Listed below are 8 crystals that contain caesium with their band gaps, as computed with PBE0@PBE in GPAW. Before these calculations, the structures had been relaxed with PBE. The column of mean atomic mass depends only on the formula of each crystal, not on the calculations.

```
crystal             band gap (eV)  mean atomic mass (u)
CsCaCl3 (P6_3/mmc)            7.2                  55.9
Cs2NaLaF6 (Fm-3m)             9.4                  54.2
Cs4HCl2F (Cmmm)               5.2                  77.8
Cs6TeSF2 (Fm-3m)              3.5                  99.5
CsRbCl2O6 (R3m)               7.8                  38.5
Cs2IBr (R-3m)                 5.6                 118.2
Cs5ICl4 (P4/mmm)              5.8                  93.3
CsPbBr3 (Pnma)                4.5                 116.0
```

Cs2NaLaF6 has the largest band gap in the table, 9.4 eV. The smallest value, 3.5 eV, belongs to Cs6TeSF2. Where the mean atomic mass is higher, the band gap is mostly smaller. Contrary to this tendency, the band gap of Cs2IBr (5.6 eV) is larger than that of Cs6TeSF2 (3.5 eV), even though the mean atomic mass of Cs2IBr (118.2 u) is higher than that of Cs6TeSF2 (99.5 u).